# Molybdenum-doped crystals: distance to the site's neighbours and change in volume per atom

PET-OMat-S calculations in UPET gave the distance to the site's neighbours and change in volume per atom listed here for 9 molybdenum-doped crystals.

| crystal | crystal structure | defect | mean distance to neighbours (Å) | change in volume (%) |
|---|---|---|---|---|
| TaNbO5 | Cm | Mo-doped, cell of 28 atoms | 2.00 | −0.393 |
| Fe | bcc | Mo-doped, cell of 32 atoms | 2.49 | 1.406 |
| V2AlC | P6_3/mmc | Mo-doped, cell of 32 atoms | 2.08 | 0.787 |
| AlIn3O6 | R3 | Mo-doped, cell of 40 atoms | 2.17 | 0.012 |
| ScV2AgO7 | C2 | Mo-doped, cell of 33 atoms | 1.79 | 1.238 |
| RuO2 | P4_2/mnm | Mo-doped, cell of 24 atoms | 2.00 | 1.394 |
| TaP | WC type | Mo-doped, −1.2% biaxial strain in the (0001) plane, cell of 36 atoms | 2.51 | −0.310 |
| Cu2ZnSnSe4 | I-42m | Mo-doped, cell of 40 atoms | 2.44 | −0.989 |
| Ta2NbN3 | P-6 | Mo-doped, cell of 36 atoms | 2.17 | −0.482 |

No clear link between distance to the site's neighbours and change in volume per atom appears in these values. Similar in distance to the site's neighbours, at 2.49 Å and 2.51 Å, Mo-doped Fe and Mo-doped TaP differ clearly in change in volume per atom, at 1.406 % and −0.310 %. Averaged over the 4 crystals that contain oxygen, the distance to the site's neighbours is 1.99 Å, against 2.34 Å for the remainder. The largest distance to the site's neighbours belongs to Mo-doped TaP (2.51 Å), the smallest to Mo-doped ScV2AgO7 (1.79 Å).